Listed below are 15 crystals of four elements with their elastic constant C33 and mean nearest-neighbour distance, all calculated in UPET 0.3.1 with PET-OMat-S.

\begin{tabular}{lrrr}
\hline
crystal & structure & C33 (GPa) & mean nearest-neighbour distance (Å) \\
\hline
AlGaAsP3 & P3m1 & 90 & 2.3896 \\
HfV2SiO8 & I-4 & 325 & 1.7960 \\
Ta4WCN4 & P3m1 & 693 & 2.2106 \\
Fe6Si3GeSn2 & P-6m2 & 193 & 2.4195 \\
AlGa2BN4 & R3m & 493 & 1.7872 \\
ZnSnSeS & P4/mmm & 96 & 2.7785 \\
AlIn4Sb2P3 & R3m & 98 & 2.6112 \\
TiTaNbC3 & P3m1 & 473 & 2.2091 \\
TiAl3Ni3Mo & R3m & 259 & 2.4890 \\
Mn2NiPdSb2 & P-62m & 97 & 2.6274 \\
Y4CdAs4S & R3m & 67 & 2.7184 \\
Sr2MnHgO4 & P4/mmm & 19 & 2.2316 \\
NaCuHgTe2 & P-4m2 & 51 & 2.8638 \\
Si6Ge7Pb2C & P3m1 & 91 & 2.3793 \\
ZrTiNbN3 & I4mm & 418 & 2.1550 \\
\hline
\end{tabular}

Of the crystals listed, NaCuHgTe2 has the largest mean nearest-neighbour distance, at 2.8638 Å, and AlGa2BN4 the smallest, at 1.7872 Å. A larger mean nearest-neighbour distance mostly goes with a lower elastic constant C33. Mn2NiPdSb2 has a larger mean nearest-neighbour distance than Sr2MnHgO4 (2.6274 Å against 2.2316 Å). Its elastic constant C33, at 97 GPa, is nevertheless higher than the 19 GPa of Sr2MnHgO4. For TiTaNbC3 and Sr2MnHgO4, the mean nearest-neighbour distance is close, at 2.2091 Å and 2.2316 Å. The elastic constant C33, at 473 GPa and 19 GPa, is not.